For 10 films with (110) faces, the table shows surface energy and mean nearest-neighbour distance. These are results of SevenNet-l3i5 calculations run in SevenNet 0.13.0.

| crystal | crystal structure | film | surface energy (J/m²) | mean nearest-neighbour distance (Å) |
|---|---|---|---|---|
| MgGaIn2(110) | I-4m2 | 4.4 Å | 0.4 | 3.0837 |
| LaPtGe(110) | I4_1md | 6.1 Å | 0.9 | 2.6589 |
| LiPd2Bi(110) | Heusler | 6.8 Å | 0.5 | 2.6288 |
| Mg2SeS(110) | P4/mmm | 13.3 Å | 0.3 | 2.6160 |
| MoSiGe(110) | I4mm | 6.9 Å | 1.4 | 2.5799 |
| TiAlCoCu(110) | Pmm2 | 6.5 Å | 1.4 | 2.4162 |
| CdGeP2(110) | I-42d | 6.1 Å | 0.6 | 2.3786 |
| Mn2CoSi(110) | F-43m | 7.9 Å | 2.0 | 2.3751 |
| ZrN(110) | rock salt | 19.3 Å | 2.3 | 2.2731 |
| HfC(110) | rock salt | 6.6 Å | 3.1 | 2.1881 |

A larger mean nearest-neighbour distance tends to go with a lower surface energy, though not in every case. LaPtGe(110) and Mg2SeS(110) are an exception. The mean nearest-neighbour distance of LaPtGe(110), 2.6589 Å, exceeds that of Mg2SeS(110), 2.6160 Å, yet the surface energy of LaPtGe(110) is higher: 0.9 J/m² against 0.3 J/m².